## How crystals that contain phosphorus compare: densities of states near the Fermi level

We calculated the densities of states near the Fermi level of 9 crystals that contain phosphorus. The method was PBE, and the program was Quantum ESPRESSO. The results fill the table below. The atom positions and cell shapes come from an earlier relaxation with PBEsol. The mean atomic mass is bookkeeping. It follows from the formula of each crystal.

| crystal | DOS within 0.2 eV of the Fermi level (states/eV per atom) | mean atomic mass (u) |
|---|---|---|
| BaAu2AsP (I4mm) | 0.230 | 127 |
| TlSbPBr (R3m) | 0.117 | 109 |
| WP (I4_1md) | 0.526 | 107 |
| NiReP (half-Heusler) | 1.039 | 92 |
| WP2 (C2/m) | 0.275 | 82 |
| BaNi2AsP (I4mm) | 0.748 | 72 |
| BaFe2AsP (I4mm) | 0.557 | 71 |
| ZrCuSiP (P4/nmm) | 0.152 | 53 |
| AlSbPN (R3m) | 0.229 | 48 |

At the top for density of states near the Fermi level stands NiReP, with 1.039 states/eV per atom. At the bottom stands TlSbPBr, with 0.117 states/eV per atom. In this set, the density of states near the Fermi level does not track the mean atomic mass. The two seem unrelated.